The table below lists the substitution energy and density of states near the Fermi level of 10 titanium-doped crystals that contain nitrogen, all calculated with PBEsol in the unnamed plane-wave code.

| crystal | crystal structure | defect | substitution energy (eV) | DOS within 0.4 eV of the Fermi level (states/eV per atom) |
|---|---|---|---|---|
| TaW7N8 | Pm | Ti-doped, cell of 32 atoms | -4.1 | 0.4 |
| WMoN2 | Pmc2_1 | Ti-doped, cell of 32 atoms | -2.5 | 0.4 |
| NbMoN2 | P-6m2 | Ti-doped, cell of 36 atoms | -4.1 | 0.4 |
| TaWN2 | Pmm2 | Ti-doped, cell of 32 atoms | -1.9 | 0.4 |
| Zr5HfN6 | P-1 | Ti-doped, cell of 24 atoms | 0.4 | 0.3 |
| Hf2Ta3NbN6 | P-6m2 | Ti-doped, cell of 48 atoms | -1.0 | 0.3 |
| Zr5C3N2 | R-3m | Ti-doped, cell of 30 atoms | 0.5 | 0.2 |
| ZrHf2CN2 | I4/mmm | Ti-doped, cell of 30 atoms | 0.1 | 0.2 |
| TaN | WC type | Ti-doped, cell of 36 atoms | -0.6 | 0.2 |
| TaNb4N5 | P-6m2 | Ti-doped, cell of 40 atoms | -0.5 | 0.2 |

Averaged over the 3 crystals that contain zirconium, the substitution energy is 0.3 eV. For the others it is -2.1 eV. There is a general tendency for a higher density of states near the Fermi level to come with a lower substitution energy, with some exceptions. Not every crystal fits, though. Ti-doped Zr5HfN6 has a density of states near the Fermi level of 0.3 states/eV per atom against 0.2 states/eV per atom for Ti-doped TaN, but its substitution energy, at 0.4 eV, is higher than the -0.6 eV of Ti-doped TaN. We consider neutral defects only, with energies given for atoms exchanged with the pure elements.